## Crystals of space group P6/mmm: Poisson's ratio and elastic constant C13

The table lists 9 crystals of space group P6/mmm with their Poisson's ratio and elastic constant C13, calculated with r2SCAN in GPAW 26.7.0.

```
crystal,Poisson's ratio,C13 (GPa)
MoB2,0.27,232.4
TaB2,0.23,203.2
NbB2,0.21,191.2
VB2,0.16,116.7
LaAl3Pd2,0.28,79.4
YB2,0.14,77.7
LaAl3Ag2,0.25,55.7
Li2Pt,0.31,38.7
Li2Zn,0.25,8.4
```

The Poisson's ratio is of no clear help in judging the elastic constant C13 for these crystals. The Poisson's ratio rises step by step along VB2 0.16, NbB2 0.21, TaB2 0.23, where only one element changes, down its group.